The table lists the minimum optical phonon frequency and shear modulus of 9 crystals that contain osmium, calculated with SevenNet-l3i5 in SevenNet.

| crystal | structure | min. optical phonon at Γ (cm⁻¹) | shear modulus (GPa) |
|---|---|---|---|
| Na2OsSe4 | P-62m | 19.2 | 9 |
| NbCo3Cu3Os | P-4m2 | 63.8 | 43 |
| FeOsSb3As | Pm | 69.6 | 44 |
| K2LiOs2O6 | R-3 | 76.4 | 24 |
| Os4Si3Ge | R3 | 85.7 | 59 |
| Fe3OsB8 | Amm2 | 109.8 | 99 |
| Ru3OsB8 | Amm2 | 113.7 | 107 |
| Rh3OsB8 | Amm2 | 134.7 | 112 |
| Ni3Os | I4/mmm | 181.5 | 102 |

In this set, Na2OsSe4 has the lowest shear modulus, 9 GPa, and Rh3OsB8 the highest, 112 GPa. Crystals with a higher minimum optical phonon frequency mostly have a higher shear modulus as well.

K2LiOs2O6 does not follow this tendency: its minimum optical phonon frequency is higher than that of NbCo3Cu3Os (76.4 cm⁻¹ compared with 63.8 cm⁻¹), yet its shear modulus is lower (24 GPa compared with 43 GPa). Crystals that contain boron, 3 in this table, reach a mean shear modulus of 106 GPa. The remaining crystals have a mean of 47 GPa. These calculations do not show whether all of these crystals can be made, and some exist only on paper.